Here, 9 crystals of space group Cm are listed with their volume per atom, density and band gap. Each value was computed with r2SCAN+D3(BJ)-ATM in the unnamed code.

```
crystal,volume per atom (Å³),density (g/cm³),band gap (eV)
Al2SiGeO7,10.37,3.9,4.6
TaWS4,18.76,7.3,0.0
Ga7AsP6,20.37,4.4,1.8
Al7AsP6,20.66,2.6,1.8
Sn2SeS3,24.11,4.7,1.4
In7AsP6,25.84,4.9,0.9
CaMg2ZnCd2Se6,27.52,4.3,2.1
Al2GaInTeSe3,27.71,4.5,1.5
GaIn3Se4,28.50,5.3,0.9
```

When the band gap is larger, the density is usually lower. Comparing CaMg2ZnCd2Se6 and Al7AsP6 shows an exception. The band gap is larger for CaMg2ZnCd2Se6 (2.1 eV) than for Al7AsP6 (1.8 eV). The density, however, is higher for CaMg2ZnCd2Se6 (4.3 g/cm³) than for Al7AsP6 (2.6 g/cm³). Of all crystals in the table, Al2SiGeO7 has the largest band gap, at 4.6 eV. TaWS4 has the smallest band gap, at 0.0 eV.